The table below lists the Young's modulus, lattice thermal conductivity at 300 K, density and elastic constant C13 of 7 crystals of space group R3m, all calculated with PBEsol in the unnamed code.

```
crystal,Young's modulus (GPa),lattice thermal conductivity at 300 K (W/(m K)),density (g/cm³),C13 (GPa)
Ga5Sb3P2,90.95,15,5.14,29.82
Ge11Pb3,71.69,5,6.36,31.01
GaIn6As7,70.80,14,5.55,32.72
Zn5Te2Se2S,70.50,9,5.37,35.08
Al7Sb2As2P3,95.55,19,3.42,37.76
B5SbAs3P,278.44,232,5.13,41.38
AlGa4P5,128.47,54,3.79,41.60
```

The lowest density is found for Al7Sb2As2P3 (3.42 g/cm³), the highest density for Ge11Pb3 (6.36 g/cm³). In most cases, a higher density goes together with a lower lattice thermal conductivity at 300 K. This does not hold for B5SbAs3P compared with Al7Sb2As2P3. With a higher density, 5.13 g/cm³ versus 3.42 g/cm³, B5SbAs3P nonetheless has a higher lattice thermal conductivity at 300 K, 232 W/(m K) versus 19 W/(m K).